The band gaps of 8 crystals with the spinel structure were calculated with LAK, using VASP, and are collected in the table. Structural relaxation preceded the calculations and was carried out with PBEsol. The column for mean atomic mass is derived from the formula and does not depend on the calculations.

| crystal | mean atomic mass (u) | band gap (eV) |
|---|---|---|
| Fe2CoO4 | 34 | 0.0 |
| MgSc2S4 | 35 | 2.3 |
| GeFe2O4 | 35 | 0.0 |
| Fe2GeS4 | 45 | 0.0 |
| Lu2ZnS4 | 78 | 1.5 |
| Lu2CdS4 | 84 | 2.0 |
| Lu2HgS4 | 97 | 1.0 |
| Ni2CuTe4 | 99 | 0.0 |

The mean atomic mass shows no systematic dependence on the band gap among these crystals. For the 5 crystals that contain sulfur, the band gap averages 1.4 eV. The other crystals average 0.0 eV. The band gap does not change monotonically along Lu2ZnS4 1.5 eV, Lu2CdS4 2.0 eV, Lu2HgS4 1.0 eV, although only one element is replaced by the next one down its group.